Table of maximum zone-centre phonon frequency without LO shift and elastic constant C12 for crystals that contain germanium

We calculated the maximum zone-centre phonon frequency without LO shift and elastic constant C12 of 10 crystals that contain germanium with PBE+D3(BJ) in CP2K 2026.2. The table reports the results.

\begin{tabular}{lrr}
\hline
crystal & max. phonon at Γ, no LO shift (cm⁻¹) & C12 (GPa) \\
\hline
GePbP2 (R3m) & 412.03 & 20.53 \\
SrGe2PbO6 (P4/mmm) & 634.18 & 95.14 \\
GeSn4C3 (P-43m) & 504.68 & 61.12 \\
GeSnP2 (R3m) & 410.29 & 18.93 \\
GePb4C3 (P-43m) & 446.39 & 43.61 \\
CdGeCl6 (R3) & 293.61 & 20.82 \\
Ba3Ge2 (P4\_32\_12) & 178.13 & 16.41 \\
SiGe9 (I-4m2) & 385.69 & 13.10 \\
ZnGeN2 (P-6m2) & 636.31 & 268.16 \\
SrCaGe2O6 (P4/mmm) & 731.91 & 98.71 \\
\hline
\end{tabular}

The elastic constant C12 is highest for ZnGeN2 (268.16 GPa). It is lowest for SiGe9 (13.10 GPa). The elastic constant C12 and the maximum zone-centre phonon frequency without LO shift mostly rise together in this table. CdGeCl6 and GeSnP2 form an exception. The elastic constant C12 of CdGeCl6 (20.82 GPa) is higher than that of GeSnP2 (18.93 GPa). Even so, the maximum zone-centre phonon frequency without LO shift of CdGeCl6 (293.61 cm⁻¹) is lower than that of GeSnP2 (410.29 cm⁻¹).